For 13 crystals of space group R-3m, the basal-plane lattice thermal conductivity at 300 K and elastic constant C13 given here were obtained from calculations with PBEsol, performed in VASP.

```
crystal     basal-plane lattice thermal conductivity at 300 K (W/(m K))  C13 (GPa)
KYSe2                                                                 5       22.5
CuRhO2                                                               68      168.9
KLaTe2                                                                3       17.7
TlBiTe2                                                               1       26.1
ScAl2InN4                                                            13       94.0
Ca2AsBr                                                               2       20.1
Sr2PCl                                                                2       20.5
NaSbN2                                                               27       28.7
Zn2GaIn3O8                                                           14      103.5
CaHgO2                                                               13       57.0
Sr2IN                                                                 3       24.3
Y2ScAlN4                                                              7       96.3
KBiS2                                                                 2       26.8
```

In general, the basal-plane lattice thermal conductivity at 300 K tends to be higher where the elastic constant C13 is higher. One deviation concerns TlBiTe2 and KLaTe2. The elastic constant C13 is higher for TlBiTe2, at 26.1 GPa against 17.7 GPa, but the basal-plane lattice thermal conductivity at 300 K of TlBiTe2, 1 W/(m K), is lower than that of KLaTe2, 3 W/(m K). Among the crystals in the table, 3 contain oxygen. Their mean basal-plane lattice thermal conductivity at 300 K is 32 W/(m K), compared with 6 W/(m K) for the remainder. The highest basal-plane lattice thermal conductivity at 300 K in the table belongs to CuRhO2, with 68 W/(m K). The lowest basal-plane lattice thermal conductivity at 300 K is that of TlBiTe2, with 1 W/(m K).